Films that contain silver: work function, density of states near the Fermi level and mean nearest-neighbour distance

The following table gives calculated values for the work function, density of states near the Fermi level and mean nearest-neighbour distance of 18 films that contain silver. All values come from PBE calculations performed in the unnamed plane-wave code.

```
crystal             crystal structure                     film  work function (eV)  DOS within 0.2 eV of the Fermi level (states/eV per atom)  mean nearest-neighbour distance (Å)
CoAg(11-20)                      R-3m                    9.5 Å                4.21                                                      1.075                                2.527
ZrZnAgC2(100)                   I-4m2                    8.1 Å                4.15                                                      0.297                                2.099
Ni2Cu2Ag2AuSn(110)                  –   9 Å, Au at the surface                4.63                                                      0.482                                2.600
Sc2Nb2AgAu(010)                    Cm                    6.1 Å                3.64                                                      0.895                                2.741
In2Ag(101)                     I4/mcm                    6.7 Å                3.97                                                      0.509                                2.891
Ni2AgAu(010)                     C2/m                    5.5 Å                4.53                                                      1.358                                2.518
SrZrGa2Ag2(100)                  Imm2                    4.3 Å                3.33                                                      0.968                                2.799
Ag3Sn(100)                          –   7 Å, Ag at the surface                4.35                                                      0.324                                2.979
ScAg2(110)                     I4/mmm                    5.0 Å                3.80                                                      0.942                                2.846
CsYAg8(010)                      C2/m                    9.4 Å                3.59                                                      0.483                                2.904
Ag3Pd(100)                          –  10 Å, Pd at the surface                4.50                                                      0.289                                2.841
Ag3Sb(100)                       Pmmn                    9.8 Å                4.36                                                      0.211                                2.943
In4CuAg(100)                     I422                   13.8 Å                3.94                                                      0.453                                2.809
AlAg(11-20)                      R-3m                   10.4 Å                4.23                                                      0.400                                2.757
Ag2F(11-20)                 CdI2 type                    7.6 Å                4.40                                                      0.127                                2.458
Al3Cu2Ag(001)                       –  13 Å, Ag at the surface                4.05                                                      0.301                                2.573
Cd2Ag15Pd3(100)                     –  10 Å, Cd at the surface                4.16                                                      0.349                                2.865
Al6Cu4Ag2Pt3(001)                   –  13 Å, Ag at the surface                3.69                                                      0.318                                2.562
```

Within this set, the work function does not follow the mean nearest-neighbour distance in any recognizable way. Of all the entries, Ag3Sn(100) shows the largest mean nearest-neighbour distance (2.979 Å) and ZrZnAgC2(100) the smallest (2.099 Å).